Computed maximum atomic spin moments for crystals that contain cobalt

For 14 crystals that contain cobalt, we calculated the maximum atomic spin moments with r2SCAN in VASP, and the results are collected in the table below. Each structure had been relaxed with PBE before the present calculations. Mean atomic masses were taken from the formulas and are not results of the calculations.

```
crystal,mean atomic mass (u),max. spin moment of an atom (μB)
GdCo2Ge2 (I4/mmm),84.08,6.8
EuAl9Co2 (P6/mmm),42.72,6.6
MnAlInCo (Imma),63.92,3.4
Fe4CoNi4Pt (Pm),71.22,3.1
FeCo (CsCl type),57.39,3.1
InFe2Co4Ge (R-3m),66.86,3.0
TiCoO3 (R-3),30.96,2.7
Co2Ni4Pd (R-3m),65.58,2.0
CoCu2 (CdI2 type),62.01,1.9
Co3Cu2 (Immm),60.78,1.9
CrCo3 (R-3m),57.20,1.9
CoPtSeS (P-6m2),91.26,1.6
AlCo (P2/m),42.96,1.3
HfCoNi (Imma),98.71,1.2
```

The maximum atomic spin moment ranges from 1.2 μB for HfCoNi to 6.8 μB for GdCo2Ge2. For these crystals, knowing the mean atomic mass gives little indication of the maximum atomic spin moment. Although their mean atomic masses are almost equal, 42.72 u for EuAl9Co2 and 42.96 u for AlCo, the maximum atomic spin moments differ markedly: 6.6 μB against 1.3 μB.